Calculated density and density of states near the Fermi level for crystals of space group P-6m2

The rows hold 8 crystals of space group P-6m2. Their density and density of states near the Fermi level are calculated values, obtained with PBE in VASP. The mean atomic mass is not a calculated result. It follows from the formula.

| crystal | density (g/cm³) | mean atomic mass (u) | DOS within 0.2 eV of the Fermi level (states/eV per atom) |
|---|---|---|---|
| IrRu3 | 14.751 | 124 | 0.80 |
| VW4N5 | 14.138 | 86 | 0.46 |
| Rh6WMo | 13.005 | 112 | 0.82 |
| RhRu3 | 12.187 | 102 | 0.89 |
| Ni2TeSe | 7.879 | 81 | 0.66 |
| TiMoCS | 6.144 | 47 | 0.46 |
| BaLaZn2Ge2 | 5.933 | 92 | 0.44 |
| Al3Ag | 4.654 | 47 | 0.32 |

Mean atomic mass and density go together, as a rule. A higher mean atomic mass mostly comes with a higher density. Exceptions exist. Take RhRu3: its mean atomic mass, 102 u, is higher than that of VW4N5, 86 u. Yet its density, 12.187 g/cm³, is lower than that of VW4N5, 14.138 g/cm³. RhRu3 is less dense than VW4N5, although its atoms are heavier. They take up more room: 13.8 Å³ per atom, against 10.1 Å³. Density is mean atomic mass over volume per atom, so this explains it fully. Here too the tendency fails. The mean atomic mass of BaLaZn2Ge2 (92 u) is higher than that of Ni2TeSe (81 u), but the density of BaLaZn2Ge2 (5.933 g/cm³) is lower than that of Ni2TeSe (7.879 g/cm³). BaLaZn2Ge2 has heavier atoms than Ni2TeSe and is still less dense. The larger volume per atom of BaLaZn2Ge2 accounts for this: 25.8 Å³ against 17.1 Å³. The density ranges from 4.654 g/cm³ for Al3Ag to 14.751 g/cm³ for IrRu3.